Crystals of three elements: elastic constant C44, elastic constant C13 and Poisson's ratio

In this section I turn to 16 crystals of three elements. Their elastic constant C44, elastic constant C13 and Poisson's ratio, as listed below, come from calculations with rVV10 that I carried out in the unnamed plane-wave code.

| crystal | structure | C44 (GPa) | C13 (GPa) | Poisson's ratio |
|---|---|---|---|---|
| CSO | R3m | 3 | 2 | 0.2863 |
| Hf3TiTe8 | R-3m | 5 | 14 | 0.3043 |
| ZrTeSe | P6_3mc | 5 | 14 | 0.3203 |
| Sn3Te5Se | R3 | 6 | 38 | 0.4057 |
| Ge3SnI8 | R-3m | 6 | 11 | 0.3012 |
| AlGeTe3 | P-31m | 6 | 11 | 0.2864 |
| ZnPbTe2 | P6_3mc | 8 | 18 | 0.3360 |
| InGeTe3 | P-31m | 8 | 14 | 0.2897 |
| Ga2TeSe | R3m | 10 | 13 | 0.2580 |
| MnGa2S4 | P-3m1 | 11 | 17 | 0.2851 |
| SiBiTe3 | R-3 | 12 | 16 | 0.2794 |
| AsTeI | P3m1 | 14 | 16 | 0.2643 |
| Sc4GeTe7 | P-3m1 | 14 | 17 | 0.2583 |
| Sb2Te2Se | R-3m | 21 | 23 | 0.2537 |
| Ge4SeS3 | R3m | 30 | 28 | 0.2631 |
| Co3IrSi4 | R3 | 90 | 151 | 0.3138 |

Of the crystals in the table, Co3IrSi4 has the highest elastic constant C13, 151 GPa, and CSO the lowest, 2 GPa. By and large, elastic constant C13 and elastic constant C44 move in the same direction in this table. I note an exception in Sn3Te5Se and AsTeI. Although Sn3Te5Se has a higher elastic constant C13 (38 GPa) than AsTeI (16 GPa), its elastic constant C44 of 6 GPa is lower than the 14 GPa found for AsTeI.